The table below lists the electron affinity, band gap and ionisation energy of 7 films with (0001) faces. All values were calculated with r2SCAN using VASP. The crystal structures were relaxed beforehand with LDA, a different method from the one used for these values.

```
crystal           crystal structure                    film  electron affinity (eV)  band gap (eV)  ionisation energy (eV)
GeO2(0001)                   P3_121                   5.6 Å                   5.780            2.5                     8.3
GeS2(0001)                   P3_221                   9.2 Å                   5.252            1.6                     6.9
Si15Sb2N18(0001)                  –  7 Å, Sb at the surface                   3.626            1.8                     5.4
Si3N4(0001)                  P6_3/m                   5.8 Å                   3.594            2.8                     6.4
MgSnO3(0001)                    R-3                  18.6 Å                   2.566            3.7                     6.3
Gd2O3(0001)                   P-3m1                   5.8 Å                   2.202            3.9                     6.1
K3P(0001)                  P6_3/mmc                  19.4 Å                   1.408            0.6                     2.0
```

For these crystals the ionisation energy does not follow the band gap in any clear way. Among the crystals, 3 contain oxygen. Their mean band gap is 3.4 eV, against 1.7 eV for the other crystals.